We report the mean nearest-neighbour distances of 6 crystals of space group P4/nmm, calculated at the OFR2 level with VASP 6.6.1. The mean atomic mass requires no calculation, as it is fixed by the chemical formula.

| crystal | mean nearest-neighbour distance (Å) | mean atomic mass (u) |
|---|---|---|
| InBi | 3.079 | 161.90 |
| WMo | 2.724 | 139.90 |
| InSb | 2.978 | 118.29 |
| ZrTeO | 2.470 | 78.27 |
| ZrSeO | 2.421 | 62.06 |
| ZrSO | 2.366 | 46.43 |

A larger mean nearest-neighbour distance is, for the most part, accompanied by a higher mean atomic mass. Comparing InSb with WMo illustrates a departure from the trend. With a mean nearest-neighbour distance of 2.978 Å against 2.724 Å, InSb might be expected to follow the pattern, yet its mean atomic mass of 118.29 u is lower than the 139.90 u found for WMo. The mean nearest-neighbour distance grows consistently through ZrSO 2.366 Å, ZrSeO 2.421 Å, ZrTeO 2.470 Å, a sequence in which only one element changes, down a single group. The largest mean nearest-neighbour distance in the table belongs to InBi (3.079 Å), and the smallest to ZrSO (2.366 Å).